A computational survey of volume per atom, density and formation energy in crystals of space group P4/mbm

For 7 crystals of space group P4/mbm, the volume per atom, density and formation energy were determined by calculation. The method was PBEsol and the code was VASP. Values of the mean atomic mass are derived from the formula rather than from the calculations.

```
crystal   volume per atom (Å³)  density (g/cm³)  formation energy (eV/atom)  mean atomic mass (u)
Gd2Pd2Pb                 22.19            10.99                      -0.839                146.91
Ta3Be2                   13.83            13.47                      -0.163                112.17
Zr2InNi2                 16.73             8.23                      -0.552                 82.93
NaTaO3                   11.93             7.01                      -2.723                 50.39
SrNbO3                   12.90             5.88                      -2.978                 45.70
CrWO6                    12.18             5.66                      -1.736                 41.48
LaB2C2                   11.33             5.41                      -0.478                 36.91
```

The largest volume per atom in the table belongs to Gd2Pd2Pb (22.19 Å³), and the smallest to LaB2C2 (11.33 Å³). In broad terms, the mean atomic mass tends to be higher where the volume per atom is larger. Zr2InNi2 and Ta3Be2 run counter to this tendency. The volume per atom of Zr2InNi2 (16.73 Å³) exceeds that of Ta3Be2 (13.83 Å³), whereas the mean atomic mass of Zr2InNi2 (82.93 u) is lower than that of Ta3Be2 (112.17 u). The mean volume per atom is 12.34 Å³ for the 3 crystals that contain oxygen and 16.02 Å³ for all others.